Densities of states near the Fermi level of crystals that contain gallium from calculation

Using VASP, we computed the densities of states near the Fermi level of 12 crystals that contain gallium at the MS2 level. The results are listed in the table. All calculations were performed on structures that had previously been relaxed with PBEsol. The mean atomic mass is determined by the composition and is therefore not an outcome of the calculations.

| crystal | DOS within 0.2 eV of the Fermi level (states/eV per atom) | mean atomic mass (u) |
|---|---|---|
| GaCu3O3 (R32) | 0.743 | 44 |
| LaGaPt2Ge (Pmm2) | 0.539 | 134 |
| GaAg3O3 (R32) | 0.513 | 63 |
| GaGe (wurtzite) | 0.368 | 71 |
| GaPd2Sb (Pmn2_1) | 0.269 | 101 |
| GaPt2Sb (Pmn2_1) | 0.253 | 145 |
| Ti2GaAgO6 (P4/mmm) | 0.228 | 37 |
| GaSbP6 (R3m) | 0.183 | 47 |
| Ga3InAsN3 (P3m1) | 0.116 | 55 |
| GaBiN2 (R-3m) | 0.080 | 77 |
| AlGa3As3N (Pm) | 0.028 | 59 |
| Ga2SbAs (R3m) | 0.014 | 84 |

Across the crystals listed, the mean atomic mass gives no reliable indication of the density of states near the Fermi level. For the 3 crystals that contain arsenic, we obtain a mean density of states near the Fermi level of 0.053 states/eV per atom, while the rest average 0.353 states/eV per atom. The highest density of states near the Fermi level in the table belongs to GaCu3O3 (0.743 states/eV per atom) and the lowest density of states near the Fermi level to Ga2SbAs (0.014 states/eV per atom).